Point defects in crystals that contain nitrogen, with maximum atomic spin moment and maximum gap near the Fermi level

The table lists maximum atomic spin moment and maximum gap near the Fermi level for 9 point defects in crystals that contain nitrogen. All values were calculated with HSE06@PBE in GPAW. Prior to these calculations, all structures had been relaxed with PBEsol.

```
crystal     crystal structure                                                                               defect  max. spin moment of an atom (μB)  max. gap near the Fermi level (eV)
Si3Ge3N8                  P-6                                                         Ge vacancy, cell of 41 atoms                             0.344                                 2.4
GaAlN2                     Cm                                           Ga vacancy (site 3 of 3), cell of 35 atoms                             0.232                                 2.1
Si3N4                  P6_3/m                                                            C-doped, cell of 42 atoms                             0.225                                 2.8
Al3BN4                  P-42m  Al vacancy (site 2 of 2), +2.4% biaxial strain in the (001) plane, cell of 31 atoms                             0.225                                 2.3
GaAl3N4                 P-43m                                                         Ga vacancy, cell of 31 atoms                             0.223                                 2.5
AlN                  wurtzite                                                         Al vacancy, cell of 35 atoms                             0.221                                 3.2
ZnCdC4S4N4                I-4                                                    N-on-S antisite, cell of 28 atoms                             0.192                                 2.8
AlBN2                  Pmc2_1                                                           Si-doped, cell of 32 atoms                             0.101                                 2.7
GaNO4                     I-4                                                           Cd-doped, cell of 24 atoms                             0.083                                 5.1
```

- The maximum atomic spin moment ranges from 0.083 μB for Cd-doped GaNO4 to 0.344 μB for the Ge vacancy in Si3Ge3N8.
- Where the maximum gap near the Fermi level is larger, the maximum atomic spin moment is usually smaller.
- Against this trend, the maximum atomic spin moment of the Al vacancy in AlN (0.221 μB) is larger than that of Si-doped AlBN2 (0.101 μB), even though the maximum gap near the Fermi level of the Al vacancy in AlN (3.2 eV) is larger than that of Si-doped AlBN2 (2.7 eV).